## Computed Fermi velocity, degree of spin polarisation near the Fermi level and net spin moment per atom for crystals of two elements

For 6 crystals of two elements, the table gives Fermi velocity, degree of spin polarisation near the Fermi level and net spin moment per atom as calculated with optB88-vdW in VASP. All structures come from an earlier relaxation with PBE, a different method.

| crystal | structure | mean Fermi velocity (×10⁵ m/s) | degree of spin polarisation (%) | net moment per atom (μB) |
|---|---|---|---|---|
| FeCo2 | CdI2 type | 2.93 | 63 | 1.92 |
| FeNi | P4/mmm | 4.46 | 44 | 1.60 |
| CrSb | NiAs type | 4.50 | 27 | 1.37 |
| IrRu | CsCl type | 3.14 | 6 | 0.41 |
| CrAs | NiAs type | 3.99 | 24 | 1.21 |
| FeNi | CsCl type | 2.44 | 82 | 1.71 |

Of the crystals in the table, FeNi (CsCl type) has the highest degree of spin polarisation near the Fermi level, 82 %, and IrRu the lowest degree of spin polarisation near the Fermi level, 6 %. Crystals with a higher degree of spin polarisation near the Fermi level mostly have a larger net spin moment per atom as well, though not without exceptions.

Compare FeNi (CsCl type) with FeCo2: FeNi (CsCl type) has the higher degree of spin polarisation near the Fermi level, 82 % against 63 %, and still its net spin moment per atom (1.71 μB) is smaller than that of FeCo2 (1.92 μB). A mean degree of spin polarisation near the Fermi level of 63 % belongs to the 3 crystals that contain iron. For the remaining crystals it is 19 %.